### Lattice parameter a and band gap of crystals of space group I4/mcm that contain lead

This table gathers calculated values of lattice parameter a and band gap for 11 crystals of space group I4/mcm that contain lead. The calculations used PBE and were run in Quantum ESPRESSO.

| crystal | a (Å) | band gap (eV) |
|---|---|---|
| PdPb2 | 7.01 | 0.0 |
| ZnPbTe2 | 8.04 | 0.0 |
| ZnPbSe2 | 7.53 | 0.0 |
| MgPbSe2 | 7.58 | 0.2 |
| HgPbSe2 | 7.60 | 0.2 |
| PdPbF4 | 5.99 | 0.9 |
| CsPbBr3 | 8.32 | 1.9 |
| PbZrO3 | 5.85 | 2.2 |
| CsPbCl3 | 7.96 | 2.4 |
| KPb2Br5 | 8.52 | 3.0 |
| CsPbF3 | 6.85 | 3.1 |

KPb2Br5 shows the largest lattice parameter a in the table, at 8.52 Å, while PbZrO3 shows the smallest, at 5.85 Å. Across these crystals, the band gap gives little guide to the lattice parameter a. The series CsPbF3 6.85 Å, CsPbCl3 7.96 Å, CsPbBr3 8.32 Å shows a lattice parameter a that increases at every step down the group.